**How crystals that contain oxygen compare in mean nearest-neighbour distance and density**

For 11 crystals that contain oxygen, we calculated the mean nearest-neighbour distance and density. The calculations used PET-OMat-S+D3(BJ) and were carried out in UPET 0.3.1. The mean atomic mass is not a computed result. It follows directly from each formula.

```
crystal	mean atomic mass (u)	mean nearest-neighbour distance (Å)	density (g/cm³)
HfZn2GeO6 (R3)	47.8	1.9622	7.3
HfTiO4 (P-42_1m)	48.4	1.9811	7.0
Ba2ZrSnO6 (P4/mmm)	58.1	2.2573	6.6
GeSnO4 (Cmmm)	42.6	1.9411	6.4
SnO2 (CdI2 type)	50.2	2.1163	6.1
Ba2ScNbO6 (Fm-3m)	50.9	2.2133	5.9
SiGe2SnO8 (Pm)	35.0	1.8726	5.9
Ca3AsPO8 (R3m)	27.2	1.7807	3.7
GeO2 (Fd-3m)	34.9	1.7255	2.7
RbClO4 (F-43m)	30.8	1.7571	2.7
Li3PO4 (Pmn2_1)	14.5	1.6901	2.5
```

In most cases, the crystals with the larger mean nearest-neighbour distance also show the higher density. Ba2ScNbO6 and HfZn2GeO6 break the pattern. The mean nearest-neighbour distance of Ba2ScNbO6, 2.2133 Å, is larger than the 1.9622 Å of HfZn2GeO6. Even so, its density is lower: 5.9 g/cm³ against 7.3 g/cm³. HfZn2GeO6 has the highest density in the table. The lowest belongs to Li3PO4.